# Table of degree of spin polarisation near the Fermi level, density of states near the Fermi level and net spin moment per atom, crystals that contain zirconium

Calculated degree of spin polarisation near the Fermi level, density of states near the Fermi level and net spin moment per atom for 14 crystals that contain zirconium follow. Method: PBEsol, program: Quantum ESPRESSO. Before this step, each structure was relaxed with PBE.

| crystal | structure | degree of spin polarisation (%) | DOS within 0.2 eV of the Fermi level (states/eV per atom) | net moment per atom (μB) |
|---|---|---|---|---|
| ZrTiNbO6 | P3m1 | 97.9 | 0.494 | 0.111 |
| Zr2Co3Os | R-3m | 7.6 | 1.180 | 0.157 |
| ZrTi2PbO6 | R32 | 52.8 | 0.505 | 0.173 |
| Zr2HfVN4 | P4mm | 32.8 | 0.528 | 0.189 |
| ZrRuPb2O6 | I4/m | 91.5 | 0.298 | 0.199 |
| ZrRuPb2O6 | C2/m | 94.8 | 0.297 | 0.199 |
| Sr2ZrRuO6 | I4/m | 96.2 | 0.270 | 0.200 |
| Ba2ZrFeO6 | Fm-3m | 95.7 | 0.395 | 0.201 |
| Zr2VN3 | I4/mmm | 33.7 | 0.554 | 0.211 |
| Zr2HfCrN4 | R3m | 22.9 | 0.270 | 0.243 |
| Zr2CrN3 | I4/mmm | 2.3 | 0.323 | 0.447 |
| ZrCrF6 | Fm-3m | 100.0 | 0.513 | 0.500 |
| Zr2FeCo3 | R-3m | 34.2 | 1.091 | 0.534 |
| ZrCrN2 | P4/mmm | 30.1 | 0.374 | 0.729 |

Sorting by net spin moment per atom gives no recognisable pattern in degree of spin polarisation near the Fermi level.